## Table of outward shift of the neighbours and maximum shift of a host atom for oxygen vacancies

The table lists outward shift of the neighbours and maximum shift of a host atom for 8 oxygen vacancies, calculated with PBEsol in Quantum ESPRESSO 7.5.

| crystal | crystal structure | defect | mean outward shift of neighbours (Å) | max. shift of a host atom (Å) |
|---|---|---|---|---|
| MgZn2O3 | P3m1 | O vacancy (site 2 of 6), cell of 35 atoms | -0.227 | 0.32 |
| CuO | P4_2/mmc | O vacancy, cell of 31 atoms | -0.167 | 0.17 |
| Al2Ga2GeO8 | Cm | O vacancy (site 4 of 8), cell of 25 atoms | -0.069 | 0.44 |
| V2O5 | Pmmn | O vacancy (3-fold site), cell of 27 atoms | -0.057 | 2.64 |
| Mg2SiGeO6 | R3 | O vacancy (site 1 of 2), cell of 39 atoms | -0.015 | 0.23 |
| KMnO2 | Pnma | O vacancy (5-fold site), cell of 31 atoms | 0.035 | 0.22 |
| SrTiO3 | Amm2 | O vacancy (site 2 of 2), cell of 29 atoms | 0.043 | 0.23 |
| BaSrTi2O6 | Cm | O vacancy (site 2 of 4), cell of 29 atoms | 0.171 | 0.25 |

Maximum shift of a host atom and outward shift of the neighbours look unrelated across these entries. The outward shift of the neighbours ranges from -0.227 Å for the O vacancy in MgZn2O3 to 0.171 Å for the O vacancy in BaSrTi2O6.